**Crystals of three elements compared by formation energy, shear modulus and elastic constant C12**

The table below lists the formation energy, shear modulus and elastic constant C12 of 15 crystals of three elements, all calculated with PET-OMat-S in UPET.

```
crystal       structure  formation energy (eV/atom)  shear modulus (GPa)  C12 (GPa)
TaW5Mo2          I4/mmm                       -0.05               116.80     178.36
Zr2WSi2          P4/mbm                       -0.74               114.89     105.60
Hf2Nb2N3            R3m                       -1.10                95.58     136.05
V2Ni9W              R3m                       -0.13                85.09     166.90
AlFeNi2          P4/mmm                       -0.31                74.37      92.53
Sc2GaFe3       P6_3/mmc                       -0.36                57.04      54.50
HfWSi              P3m1                        0.04                49.64      98.76
Ti3AlCu2         P4/mmm                       -0.18                43.23     102.08
CaZrCo10         P6/mmm                       -0.01                32.32     137.03
CuPdSn2           P-3m1                       -0.27                21.20      85.47
MgTaHg6           P-6m2                        0.25                15.48      57.03
CaCu4Sb12          Im-3                       -0.02                14.63      43.93
K3NaAg8            P3m1                       -0.03                14.55      24.98
MgAuSn     half-Heusler                       -0.44                10.05      57.43
AlAgTe2           P-3m1                       -0.20                 6.51      44.06
```

As a rule of thumb, the shear modulus tends to be higher where the elastic constant C12 is higher. There are exceptions. Not all crystals follow this pattern. The elastic constant C12 is higher for CaZrCo10 (137.03 GPa) than for AlFeNi2 (92.53 GPa), whereas the shear modulus of CaZrCo10 (32.32 GPa) is lower than that of AlFeNi2 (74.37 GPa). Hf2Nb2N3 and CaZrCo10 have nearly the same elastic constant C12 (136.05 GPa and 137.03 GPa), but their shear modulus differs clearly (95.58 GPa against 32.32 GPa). On average, the elastic constant C12 is 137.41 GPa for the 4 crystals that contain tungsten and 75.92 GPa for the rest. No crystal here goes above the elastic constant C12 of TaW5Mo2, which is 178.36 GPa, or below that of K3NaAg8, which is 24.98 GPa.